This table lists 10 films that contain indium with their density of states near the Fermi level, surface energy and mean nearest-neighbour distance. All values were calculated with PBEsol in VASP 6.6.1.

```
crystal         crystal structure    film  DOS within 0.2 eV of the Fermi level (states/eV per atom)  surface energy (J/m²)  mean nearest-neighbour distance (Å)
CaIn(100)                  I4/mmm   7.3 Å                                                       0.77                   0.93                               3.1429
CaIn2(11-20)             P6_3/mmc   9.7 Å                                                       0.60                   0.88                               3.0346
InAu3(001)                   Pmmn  10.3 Å                                                       0.34                   0.74                               2.8364
InAs(001)               rock salt  14.1 Å                                                       0.60                   0.46                               2.7924
In2Pt(110)           antifluorite   9.0 Å                                                       0.39                   1.00                               2.7183
In3Ni2(10-10)               P-3m1  11.3 Å                                                       0.50                   1.46                               2.5741
InNi(10-10)                P6/mmm  12.0 Å                                                       0.63                   1.30                               2.5590
InFeCo2(110)              Heusler   6.2 Å                                                       0.97                   1.91                               2.4716
InN(110)                rock salt  11.5 Å                                                       0.17                   1.68                               2.2699
Ti2InN3(10-10)              P-3m1   8.0 Å                                                       0.29                   1.66                               1.9328
```

Of all entries, InFeCo2(110) has the highest surface energy (1.91 J/m²) and InAs(001) the lowest (0.46 J/m²). A higher surface energy usually comes with a smaller mean nearest-neighbour distance in this table, with some exceptions. For CaIn(100) and InAs(001) the tendency is reversed: surface energy 0.93 J/m² against 0.46 J/m², mean nearest-neighbour distance 3.1429 Å against 2.7924 Å, so CaIn(100) has the higher surface energy but the larger mean nearest-neighbour distance.